This table gives the densities of states near the Fermi level of 12 crystals of two elements as calculated with PBE in SIESTA. Structural relaxation was not part of these runs. It had been done before, with PBEsol. No calculation enters the mean atomic mass, which follows from the composition given by each formula.

| crystal | structure | DOS within 0.2 eV of the Fermi level (states/eV per atom) | mean atomic mass (u) |
|---|---|---|---|
| Re2W | P-3m1 | 0.87 | 185 |
| Ta2W3 | Fmmm | 0.56 | 183 |
| NbW4 | Fmmm | 0.41 | 166 |
| MnPt3 | Cu3Au type | 0.76 | 160 |
| IrTe2 | C2/m | 0.20 | 149 |
| W4Mo3 | C2/m | 0.53 | 146 |
| In3Ni2 | P-3m1 | 0.34 | 92 |
| WP2 | C2/m | 0.27 | 82 |
| Zr2N | rutile | 0.51 | 65 |
| SrAl4 | I4/mmm | 0.25 | 39 |
| ScP | P6_3/mmc | 0.15 | 38 |
| Li5Al4 | P-3m1 | 0.14 | 16 |

Crystals with a higher mean atomic mass tend to have a higher density of states near the Fermi level as well. The mean atomic mass of IrTe2 is higher than that of Zr2N, 149 u compared with 65 u, and still its density of states near the Fermi level is lower: 0.20 states/eV per atom for IrTe2, 0.51 states/eV per atom for Zr2N. Another case of this kind involves NbW4 and W4Mo3. Although NbW4 has the higher mean atomic mass of the two, 166 u compared with 146 u, its density of states near the Fermi level of 0.41 states/eV per atom is lower than the value of 0.53 states/eV per atom found for W4Mo3. Re2W and Ta2W3 sit almost level in mean atomic mass (185 u and 183 u), while their density of states near the Fermi level values, 0.87 states/eV per atom and 0.56 states/eV per atom, are well apart. In the density of states near the Fermi level column, the top value is found for Re2W and the bottom value for Li5Al4, 0.87 states/eV per atom and 0.14 states/eV per atom respectively.